For 11 crystals that contain bromine, the table shows density and volume per atom. These are results of MACE-MPA-0+D3(BJ) calculations run in MACE. Unlike the other columns, mean atomic mass follows from the formula alone.

```
crystal     structure  density (g/cm³)  volume per atom (Å³)  mean atomic mass (u)
CdHg3I5Br3       Pmm2              5.8                37.741                 132.4
CdHgI2Br2       P-4m2              5.5                36.670                 121.1
AlCuBr4          C2/m              4.6                24.650                  68.4
AgAuBr2O8         R3m              3.1                26.726                  49.4
CrBr2            C2/m              4.5                26.151                  70.6
ZrHfBr6Cl2         P1              4.4                31.065                  82.0
TiBr2F2          Cmmm              3.2                25.218                  49.1
CaBrCl       P2_12_12              2.9                29.678                  51.8
BiBr3           P-31m              5.2                35.661                 112.2
Na2BrCl          R-3m              2.8                23.758                  40.3
MgZnI2Br2        Pmm2              4.2                33.034                  83.9
```

At the top of the range in volume per atom stands CdHg3I5Br3, with 37.741 Å³. At the bottom stands Na2BrCl, with 23.758 Å³. A larger volume per atom tends to go with a higher mean atomic mass, though not in every case. Not every pair follows the tendency. AgAuBr2O8 has a larger volume per atom than AlCuBr4 (26.726 Å³ and 24.650 Å³), but its mean atomic mass is lower (49.4 u and 68.4 u). Calculations of this kind do not show whether all of these crystals can be made. Some exist only on paper.